The table below lists lattice parameter a and lattice parameter b for 11 crystals of space group Pna2_1 that contain nitrogen, calculated with PET-OMAD-S in UPET 0.3.1.

```
crystal  a (Å)   b (Å)
ScInN2   6.103  7.0474
ZnSnN2   5.835  6.7245
ScGaN2   5.814  6.7830
GaInN2   5.794  6.7367
InAlN2   5.714  6.6421
MgGeN2   5.505  6.6175
ZnGeN2   5.444  6.4138
MgSiN2   5.279  6.4769
ZnSiN2   5.235  6.2481
BeSiN2   4.977  5.7427
ScBN2    4.909  6.3890
```

As a rule, lattice parameter a and lattice parameter b go up together here: a larger lattice parameter a mostly comes with a larger lattice parameter b. ZnSnN2 goes against this: its lattice parameter a is larger than that of ScGaN2 (5.835 Å against 5.814 Å), yet its lattice parameter b is smaller (6.7245 Å against 6.7830 Å).